## Calculated bulk modulus and lattice parameter c of crystals of the NiAs type

The bulk modulus and lattice parameter c reported here for 6 crystals of the NiAs type are calculated values. I obtained them with r2SCAN, as implemented in the unnamed code, and list them in the table.

| crystal | bulk modulus (GPa) | c (Å) |
|---|---|---|
| AuPb | 68.4 | 5.66 |
| MoC | 354.1 | 5.69 |
| ScS | 104.3 | 6.36 |
| ScSe | 86.6 | 6.58 |
| ScTe | 67.2 | 6.90 |
| LaAs | 65.5 | 7.58 |

Crystals with a higher bulk modulus tend to have a smaller lattice parameter c, although the trend is not strict. I find a departure from this tendency in ScS and AuPb. The bulk modulus is 104.3 GPa for ScS and 68.4 GPa for AuPb, so it is higher for ScS, yet the lattice parameter c of ScS, 6.36 Å, is larger than the 5.66 Å of AuPb. The series ScS 104.3 GPa, ScSe 86.6 GPa, ScTe 67.2 GPa differs only in one element, taken down a group, and the bulk modulus falls monotonically along it. A similar bulk modulus does not imply a similar lattice parameter c here. The bulk modulus of AuPb is 68.4 GPa and that of ScTe is 67.2 GPa, but their lattice parameters c are 5.66 Å and 6.90 Å.